For 6 films with (110) faces, the density of states at the Fermi level and surface energy were computed with PBEsol using GPAW 26.7.0, and the results are collected in the following table.

```
crystal     crystal structure    film  DOS at the Fermi level (states/eV per atom)  surface energy (J/m²)
NiSi(110)               P2_13   9.5 Å                                        0.389                  1.240
MgSc(110)           CsCl type  10.1 Å                                        1.693                  1.152
NiS(110)            rock salt   9.9 Å                                        0.638                  0.873
MoSi2(110)             I4/mmm   9.0 Å                                        0.376                  2.408
Ag(110)                   fcc  10.0 Å                                        0.243                  1.190
GeSe2(110)               Pa-3   7.2 Å                                        0.351                  0.273
```

No tendency linking the surface energy to the density of states at the Fermi level could be identified from these data. The densities of states at the Fermi level range from 0.243 states/eV per atom for Ag(110) to 1.693 states/eV per atom for MgSc(110).